## Comparing surface energy and band gap in films with (11-20) faces that contain antimony

Each row of the table is one of 9 films with (11-20) faces that contain antimony, and the columns give the surface energy and band gap. These numbers were not measured but calculated, with PBEsol in GPAW 26.7.0.

```
crystal,crystal structure,film,surface energy (J/m²),band gap (eV)
In3SbAsP(11-20),P3m1,4.4 Å,0.42,1.45
AlGaSbAs(11-20),R3m,10.5 Å,0.60,0.49
Ca4Sb2Se(11-20),P-6m2,12.4 Å,0.57,0.88
Al2GaSb3(11-20),P3m1,6.5 Å,0.64,0.00
GaAlSb2(11-20),R3m,10.9 Å,0.61,0.45
NiSnSb2(11-20),R3m,4.2 Å,0.60,0.00
PdSb(11-20),NiAs type,12.3 Å,0.90,0.00
NaSbTeSe(11-20),R3m,6.3 Å,0.49,0.62
AlBSbN(11-20),R3m,10.2 Å,0.52,0.00
```

There is a tendency in the table: where the band gap is larger, the surface energy is usually lower. It is a tendency, not a strict law, so some crystals may not follow it. One exception is given by AlGaSbAs(11-20) and AlBSbN(11-20), with values of band gap of 0.49 eV and 0.00 eV and values of surface energy of 0.60 J/m² and 0.52 J/m². Here the crystal with the larger band gap, AlGaSbAs(11-20), has the higher surface energy. The surface energy spans a range from 0.42 J/m² for In3SbAsP(11-20) up to 0.90 J/m² for PdSb(11-20). These are the lowest and highest values in the table.